The following table holds calculated elastic constant C44, elastic constant C12 and Young's modulus for 17 crystals that contain tellurium. SevenNet was used with SevenNet-0 for all of them.

```json
[
  {"crystal": "MoTeO6 (P4/mmm)", "C44 (GPa)": 58.31, "C12 (GPa)": 25.80, "Young's modulus (GPa)": 264.6},
  {"crystal": "Zr2TeN (P4/mmm)", "C44 (GPa)": 40.26, "C12 (GPa)": 145.00, "Young's modulus (GPa)": 158.4},
  {"crystal": "Be4Te3O (P-43m)", "C44 (GPa)": 26.60, "C12 (GPa)": 52.58, "Young's modulus (GPa)": 57.9},
  {"crystal": "Sr6TeCN2 (P4/mmm)", "C44 (GPa)": 14.89, "C12 (GPa)": 23.35, "Young's modulus (GPa)": 57.2},
  {"crystal": "BeTe (zinc blende)", "C44 (GPa)": 20.22, "C12 (GPa)": 49.38, "Young's modulus (GPa)": 44.9},
  {"crystal": "ZnTe (zinc blende)", "C44 (GPa)": 21.40, "C12 (GPa)": 36.15, "Young's modulus (GPa)": 42.0},
  {"crystal": "Zn2Cd2TeSe3 (P3m1)", "C44 (GPa)": 12.01, "C12 (GPa)": 37.10, "Young's modulus (GPa)": 38.5},
  {"crystal": "Cd5TeSe2S2 (I-4m2)", "C44 (GPa)": 16.85, "C12 (GPa)": 27.84, "Young's modulus (GPa)": 34.3},
  {"crystal": "Zn5PbTe6 (P3m1)", "C44 (GPa)": 6.25, "C12 (GPa)": 29.27, "Young's modulus (GPa)": 28.7},
  {"crystal": "Cd2TeSe (R3m)", "C44 (GPa)": 9.27, "C12 (GPa)": 28.31, "Young's modulus (GPa)": 26.2},
  {"crystal": "ZnHgTeS (R3m)", "C44 (GPa)": 8.29, "C12 (GPa)": 31.15, "Young's modulus (GPa)": 24.4},
  {"crystal": "Li2HgSiTe4 (I-42m)", "C44 (GPa)": 9.59, "C12 (GPa)": 23.36, "Young's modulus (GPa)": 23.6},
  {"crystal": "Hg6TeSe5 (P3m1)", "C44 (GPa)": 7.59, "C12 (GPa)": 37.15, "Young's modulus (GPa)": 22.0},
  {"crystal": "Hg4TeSe3 (P3m1)", "C44 (GPa)": 7.43, "C12 (GPa)": 36.32, "Young's modulus (GPa)": 21.0},
  {"crystal": "YAgTeO (R3m)", "C44 (GPa)": 18.46, "C12 (GPa)": 37.21, "Young's modulus (GPa)": 20.3},
  {"crystal": "Hg6Te3SeS2 (P31m)", "C44 (GPa)": 5.90, "C12 (GPa)": 33.89, "Young's modulus (GPa)": 17.0},
  {"crystal": "AlInTe3 (P6_3/mmc)", "C44 (GPa)": 8.61, "C12 (GPa)": 45.11, "Young's modulus (GPa)": 12.9}
]
```

MoTeO6 has the highest Young's modulus, with 264.6 GPa. AlInTe3 has the lowest, with 12.9 GPa. The Young's modulus and the elastic constant C44 tend to rise together. There may be exceptions. An exception is Zn5PbTe6. Its Young's modulus of 28.7 GPa is higher than the 20.3 GPa of YAgTeO. Its elastic constant C44 of 6.25 GPa is lower than the 18.46 GPa of YAgTeO.